Mean nearest-neighbour distance, formation energy and density across crystals that contain molybdenum

Here is a table of 21 crystals that contain molybdenum with their mean nearest-neighbour distance, formation energy and density, all calculated with PBEsol in Quantum ESPRESSO 7.5.

| crystal | mean nearest-neighbour distance (Å) | formation energy (eV/atom) | density (g/cm³) |
|---|---|---|---|
| NbMoO4 (Pmn2_1) | 1.98 | -2.29 | 6.227 |
| BaWMoPbO8 (I-4) | 1.93 | -2.27 | 6.670 |
| Na2MoSiO6 (R-3) | 1.93 | -2.23 | 4.460 |
| MoTeO6 (P4cc) | 1.85 | -1.32 | 5.018 |
| Nb3MoN4 (P-6m2) | 2.17 | -1.10 | 8.709 |
| HfMoSi (Pnma) | 2.57 | -0.75 | 10.344 |
| Au2MoO4 (spinel) | 1.98 | -0.69 | 9.149 |
| NbMoCN (Pm) | 2.17 | -0.62 | 8.553 |
| Mo2AsPO (P2/m) | 2.09 | -0.54 | 6.184 |
| VWMoSi6 (Fmm2) | 2.57 | -0.53 | 7.051 |
| V2MoSe6 (P4_2/mnm) | 2.38 | -0.48 | 6.187 |
| MoSiGe (I4mm) | 2.61 | -0.40 | 7.767 |
| Ti2NiMo (P4/mmm) | 2.64 | -0.28 | 7.307 |
| MoAs (Pnma) | 2.53 | -0.27 | 8.922 |
| TaWMo3As5 (P3m1) | 2.55 | -0.26 | 10.588 |
| TaMo (R-3m) | 2.74 | -0.12 | 14.114 |
| WMo6 (Fmmm) | 2.71 | -0.01 | 11.744 |
| Ti3Cu7Mo3 (R3m) | 2.48 | 0.04 | 8.519 |
| RuMoN2 (P4/mmm) | 2.12 | 0.21 | 9.572 |
| NiMo2 (P-3m1) | 2.63 | 0.26 | 10.007 |
| CuMo2 (P-3m1) | 2.66 | 0.38 | 9.884 |

TaMo has the largest mean nearest-neighbour distance, at 2.74 Å, while MoTeO6 has the smallest, at 1.85 Å. Crystals with a larger mean nearest-neighbour distance tend to have a higher formation energy as well, though this is a tendency rather than a strict rule. HfMoSi goes against this. Its mean nearest-neighbour distance is larger than that of RuMoN2 (2.57 Å against 2.12 Å), yet its formation energy is lower (-0.75 eV/atom against 0.21 eV/atom).